This table summarises the formation energy, lattice parameter a and band gap of 9 crystals of space group F-43m that contain oxygen. The values are not measured but were calculated with PBE in VASP 6.6.1.

```json
[
  {"crystal": "NaLiV4O8", "formation energy (eV/atom)": -2.26, "a (Å)": 8.4205, "band gap (eV)": 0.000},
  {"crystal": "NaSrLaWO6", "formation energy (eV/atom)": -2.58, "a (Å)": 8.5688, "band gap (eV)": 2.522},
  {"crystal": "ZnFe5O8", "formation energy (eV/atom)": -1.26, "a (Å)": 8.4634, "band gap (eV)": 0.000},
  {"crystal": "BaCaYBiO6", "formation energy (eV/atom)": -2.31, "a (Å)": 8.5984, "band gap (eV)": 2.071},
  {"crystal": "SrScTaZnO6", "formation energy (eV/atom)": -2.37, "a (Å)": 7.9751, "band gap (eV)": 0.709},
  {"crystal": "LiGaIr4O8", "formation energy (eV/atom)": -0.78, "a (Å)": 8.7128, "band gap (eV)": 0.227},
  {"crystal": "SrLaTaZnO6", "formation energy (eV/atom)": -2.74, "a (Å)": 8.0739, "band gap (eV)": 2.658},
  {"crystal": "InCuIr4O8", "formation energy (eV/atom)": -0.54, "a (Å)": 8.9003, "band gap (eV)": 0.000},
  {"crystal": "SrYTaZnO6", "formation energy (eV/atom)": -2.60, "a (Å)": 8.0094, "band gap (eV)": 2.507}
]
```

The series SrScTaZnO6 0.709 eV, SrYTaZnO6 2.507 eV, SrLaTaZnO6 2.658 eV, in which one element descends its group, shows a band gap that increases throughout. As a rule, though with some exceptions, the crystals with a larger band gap are those with a lower formation energy.

LiGaIr4O8 departs from this trend. Its band gap is larger than that of NaLiV4O8 (0.227 eV against 0.000 eV), yet its formation energy is higher (−0.78 eV/atom against −2.26 eV/atom). Separating out the 4 crystals that contain strontium gives a mean band gap of 2.099 eV for this group and 0.460 eV for the others.

The band gaps reported here were obtained with PBE, which usually gives values smaller than measured ones.